None of the numbers below were measured. The Young's modulus and density of these 10 crystals that contain phosphorus were calculated with PBE in VASP 6.6.1.

| crystal | structure | Young's modulus (GPa) | density (g/cm³) |
|---|---|---|---|
| FeP2 | Pnnm | 360.86 | 5.138 |
| B6Sb3As2P | P31m | 236.94 | 5.368 |
| Lu2PN | P4/mmm | 212.14 | 9.352 |
| AlGa2B3P3N3 | P31m | 280.71 | 3.885 |
| Be6BiAsP2 | Fmm2 | 127.76 | 4.389 |
| AlGaSbP | Pm | 84.59 | 4.093 |
| Ni3P2Cl2 | C2/m | 84.21 | 4.775 |
| YP | rock salt | 144.82 | 4.371 |
| Al3SbAsP | Cm | 94.33 | 3.458 |
| In4AsP3 | P-43m | 75.63 | 4.785 |

Lu2PN has the highest density in the table, at 9.352 g/cm³, and Al3SbAsP the lowest, at 3.458 g/cm³. There is no clear trend linking Young's modulus and density among these crystals.